We calculate the maximum gap near the Fermi level, defect formation energy and outward shift of the neighbours of 10 point defects in crystals that contain magnesium with r2SCAN in the unnamed plane-wave code, and the table below gives the results.

```
crystal      crystal structure                                                defect  max. gap near the Fermi level (eV)  defect formation energy (eV)  mean outward shift of neighbours (Å)
MgIn4HgS8                F-43m   S vacancy (next to 1 Hg and 3 In), cell of 27 atoms                               1.853                          1.57                                 -0.27
MgZn2O3                   Pmm2             O vacancy (site 2 of 4), cell of 23 atoms                               1.907                          4.63                                 -0.14
MgSn2Pb2Se5               Imm2  Se vacancy (next to 4 Pb and 2 Sn), cell of 29 atoms                               0.532                          2.24                                 -0.13
Mg2SnS3                   Immm             S vacancy (site 2 of 2), cell of 29 atoms                               0.496                          3.39                                 -0.08
MgIn2S4                 spinel                           S vacancy, cell of 27 atoms                               1.557                          3.16                                 -0.07
MgZn2Te3                    Cm            Te vacancy (site 1 of 6), cell of 35 atoms                               1.843                          3.49                                 -0.01
MgZnO2                     R3m                   Mg-on-Zn antisite, cell of 28 atoms                               2.467                         -2.39                                 -0.01
Mg2ZnO3                  P-3m1            O vacancy (next to 6 Mg), cell of 23 atoms                               1.565                          7.33                                  0.01
KMgF3         cubic perovskite                           K vacancy, cell of 39 atoms                               8.278                          7.34                                  0.07
Mg2Zn3TeSe4                R3m     Te-on-Se antisite (site 4 of 4), cell of 40 atoms                               1.196                          1.05                                  0.14
```

Of all entries, the K vacancy in KMgF3 shows the largest maximum gap near the Fermi level (8.278 eV) and the S vacancy in Mg2SnS3 the smallest maximum gap near the Fermi level (0.496 eV). No clear tendency connects maximum gap near the Fermi level and defect formation energy in the table. We find nearly the same maximum gap near the Fermi level for the S vacancy in MgIn2S4 and the O vacancy in Mg2ZnO3, 1.557 eV and 1.565 eV, while their values of defect formation energy, 3.16 eV and 7.33 eV, differ clearly.

The report treats neutral defects and gives their energies for atom exchange with the pure elements.